# Table of density of states near the Fermi level and formation energy for crystals that contain silicon

Using SIESTA with vdW-DF-cx, density of states near the Fermi level and formation energy were calculated for 9 crystals that contain silicon. The table gives the results. No calculation lies behind the mean atomic mass. It is fixed by the composition in the formula.

```
crystal        structure  mean atomic mass (u)  DOS within 0.2 eV of the Fermi level (states/eV per atom)  formation energy (eV/atom)
SiSn3Pb              R3m                 118.3                                                      0.149                      0.2076
Ga4SiPb              R3m                  85.7                                                      0.441                      0.1332
TiTaSi2Ge2            C2                  71.7                                                      0.299                     −0.4434
NbWSi4              Amm2                  64.8                                                      0.586                     −0.2076
CoSiGe      half-Heusler                  53.2                                                      0.457                     −0.2540
HfSi3SnC3            R3m                  52.2                                                      0.292                      0.0204
ZrTiSi2             Cmmm                  48.8                                                      0.536                     −0.5860
Si3Ge2C            I-4m2                  40.3                                                      0.069                      0.2946
VSi2              P6_422                  35.7                                                      0.579                     −0.5330
```

Between Si3Ge2C (0.069 states/eV per atom) and NbWSi4 (0.586 states/eV per atom) lies the whole spread of density of states near the Fermi level in this table. Crystals with a higher formation energy mostly have a lower density of states near the Fermi level, though not in every case. NbWSi4 and TiTaSi2Ge2 go against this: NbWSi4 has the higher formation energy (−0.2076 eV/atom against −0.4434 eV/atom), yet its density of states near the Fermi level is higher, 0.586 states/eV per atom against 0.299 states/eV per atom.